## Formation energy, density and volume per atom of crystals that contain zirconium

None of the values below were measured. The formation energy, density and volume per atom of these 8 crystals that contain zirconium were calculated with PBEsol in VASP 6.6.1.

| crystal | structure | formation energy (eV/atom) | density (g/cm³) | volume per atom (Å³) |
|---|---|---|---|---|
| ZrHf2SiO8 | I-42m | -3.4272 | 7.99 | 10.47 |
| ZrHf3O8 | P-42m | -3.6168 | 9.61 | 10.87 |
| ZrGeSn2O8 | Pm | -2.1675 | 6.28 | 11.66 |
| ZrSnO3 | R3m | -2.5656 | 5.92 | 14.47 |
| Zr2Pb3O7 | I4/mmm | -2.2579 | 8.48 | 14.95 |
| Sc2Zr2Al3 | P6/mmm | -0.4221 | 4.30 | 19.50 |
| Zr6GaTe2 | P-62m | -0.6687 | 7.58 | 21.23 |
| ZrAs | zinc blende | -0.3969 | 5.13 | 26.90 |

By and large, the higher the formation energy, the larger the volume per atom. Not every pair fits. With a formation energy of -3.4272 eV/atom, ZrHf2SiO8 is ahead of ZrHf3O8 at -3.6168 eV/atom, but its volume per atom of 10.47 Å³ is smaller than the 10.87 Å³ of ZrHf3O8. For volume per atom, the 5 crystals that contain oxygen average 12.48 Å³, against 22.54 Å³ for the others. Looking at volume per atom alone, ZrAs leads with 26.90 Å³, and ZrHf2SiO8 trails with 10.47 Å³.